The values in the table are the surface energy relative to the bulk and H2 and electron affinity of 6 films that contain silicon, each calculated with r2SCAN in GPAW 26.7.0.

| crystal | crystal structure | film | surface energy against bulk and H2 (J/m²) | electron affinity (eV) |
|---|---|---|---|---|
| SiGe2(001) | C2/c | 9.7 Å, H-capped | 0.23 | 3.5 |
| SiSn(100) | Imm2 | 4.2 Å, H-capped | 0.24 | 3.0 |
| SiC(10-10) | wurtzite | 16.0 Å, H-capped | 0.00 | 2.2 |
| GeSiC2(100) | P-4m2 | 4.7 Å, H-capped | −0.20 | 2.0 |
| SiGe(10-10) | wurtzite | 13.5 Å, H-capped | 0.23 | 3.5 |
| Si3Sn(010) | Fmm2 | 4.8 Å, H-capped | 0.32 | 3.8 |

Broadly, the crystals with the larger electron affinities were also those with the higher surface energies relative to the bulk and H2. A counterexample came from SiGe2(001) and SiSn(100): with 3.5 eV the electron affinity of SiGe2(001) was larger than the 3.0 eV of SiSn(100), but its surface energy relative to the bulk and H2 of 0.23 J/m² was lower than 0.24 J/m².